Calculations with PET-MAD-S 1.6+D3(BJ) in UPET supplied the defect formation energy and maximum shift of a host atom shown for the 13 point defects in crystals that contain antimony in this table.

| crystal | crystal structure | defect | defect formation energy (eV) | max. shift of a host atom (Å) |
|---|---|---|---|---|
| Bi3SbTe5Se | Cm | Se-on-Te antisite (site 2 of 5), cell of 30 atoms | -0.3 | 0.1 |
| Al4SbAs2P | P-42m | As-on-P antisite, cell of 64 atoms | 0.1 | 0.1 |
| BiSbSe3 | R3m | Sb-on-Se antisite (next to 3 Sb), −0.5% biaxial strain in the (0001) plane, cell of 35 atoms | 0.8 | 0.1 |
| GaB2Sb2As | Imm2 | B-on-Ga antisite, cell of 30 atoms | 1.2 | 0.2 |
| Sb4Te3Se3 | P-1 | Sb vacancy (next to 2 Se and 4 Te), cell of 29 atoms | 1.3 | 0.3 |
| AlGaIn2SbAs3 | Pm | As-on-In antisite (next to 2 As and 2 Sb), cell of 32 atoms | 1.3 | 0.1 |
| Bi2Sb2Te5S | Cm | Te vacancy (site 1 of 5), cell of 29 atoms | 1.6 | 0.2 |
| Bi2Sb2Te3Se3 | R3m | Te vacancy (site 3 of 3), cell of 29 atoms | 1.9 | 0.4 |
| BiSbTe2Se | R3m | Te interstitial, cell of 36 atoms | 2.0 | 1.2 |
| BiSbTe2S | R3m | Te interstitial, cell of 36 atoms | 2.0 | 3.1 |
| Sb4Se3S3 | Pm | Sb vacancy (next to 3 S and 3 Se), cell of 39 atoms | 2.5 | 1.9 |
| GaSb | zinc blende | Sb vacancy, cell of 31 atoms | 3.2 | 0.4 |
| GaAlSb2 | R3m | Sb vacancy (next to 1 Al and 3 Ga), cell of 27 atoms | 3.7 | 0.7 |

- The defect formation energy and the maximum shift of a host atom move largely in step, and a larger maximum shift of a host atom is found mostly among the crystals whose defect formation energy is higher.
- Not every pair follows it, however. For the Sb vacancy in GaAlSb2 the defect formation energy is 3.7 eV and for the Te interstitial in BiSbTe2S it is 2.0 eV, so the Sb vacancy in GaAlSb2 has the higher defect formation energy, but its maximum shift of a host atom of 0.7 Å is smaller than the 3.1 Å found for the Te interstitial in BiSbTe2S.
- Taking only the 4 crystals that contain gallium, the defect formation energy averages 2.4 eV, whereas the others average 1.3 eV.

The energies listed are for neutral defects, with atoms exchanged against the pure elements.